### Computed band gap and effective hole mass of crystals that contain iodine

For 14 crystals that contain iodine, I calculated the band gap and effective hole mass with r2SCAN in VASP 6.6.1, and the results are in the table below. Before these calculations, I relaxed the structures with PBEsol. Keep in mind that the mean atomic mass comes from the formula, not from the calculations.

| crystal | band gap (eV) | mean atomic mass (u) | hole mass (mₑ) |
|---|---|---|---|
| RbPbI2Br (P4/mmm) | 1.59 | 125 | 0.1 |
| Cs2Au2I5Cl (I4mm) | 0.45 | 133 | 0.2 |
| Cd2PI (R3m) | 0.46 | 96 | 0.2 |
| Cs2Pb2I3Cl3 (P-4m2) | 1.88 | 117 | 0.2 |
| CsSnI2Cl (Pmmm) | 1.83 | 108 | 0.3 |
| NaInPI (R3m) | 1.16 | 74 | 0.3 |
| CsSnIBrCl (Pmmm) | 1.61 | 99 | 0.4 |
| MgInSe2I (P2/m) | 1.02 | 85 | 0.5 |
| Cs2IF (P4/mbm) | 3.80 | 103 | 0.8 |
| Sb4SeS3I4 (Pm) | 1.48 | 97 | 0.8 |
| K3NaI4 (Pm-3m) | 4.32 | 81 | 1.0 |
| IClO (R-3) | 1.35 | 59 | 1.2 |
| Na4IF3 (Pm-3m) | 5.33 | 34 | 1.5 |
| SrBiIO2 (Cmcm) | 3.28 | 91 | 1.7 |

Looking at effective hole mass, SrBiIO2 comes out highest at 1.7 mₑ and RbPbI2Br lowest at 0.1 mₑ. On the whole, the effective hole mass falls as the mean atomic mass rises in this table. Cs2IF and NaInPI go the other way. The mean atomic mass is 103 u for Cs2IF and 74 u for NaInPI, so higher for Cs2IF, but the effective hole mass of Cs2IF is larger, 0.8 mₑ against 0.3 mₑ.

Calculations of this kind don't show whether all of these crystals can actually be made, and some of them exist only on paper.